For 8 crystals that contain gallium, the table gives bulk modulus and basal-plane Drude plasma energy. Everything in it was computed with r2SCAN in the unnamed plane-wave code.

| crystal | structure | bulk modulus (GPa) | basal-plane Drude plasma energy (eV) |
|---|---|---|---|
| Ta3GaRu2 | P4/mmm | 205 | 4.8 |
| TaGa3 | I4/mmm | 142 | 2.4 |
| TiGa | P4/mmm | 127 | 5.3 |
| LaGa3Rh | I4mm | 92 | 5.4 |
| YTiGa | P4/nmm | 78 | 2.9 |
| LaGaRu | P4/nmm | 63 | 2.1 |
| CaAl2Ga2 | P-3m1 | 51 | 5.6 |
| SrAl2Ga2 | P-3m1 | 48 | 5.1 |

Comparing the bulk modulus with the basal-plane Drude plasma energy across the table, there is no clear pattern. At the top end for basal-plane Drude plasma energy is CaAl2Ga2 with 5.6 eV. At the bottom is LaGaRu with 2.1 eV.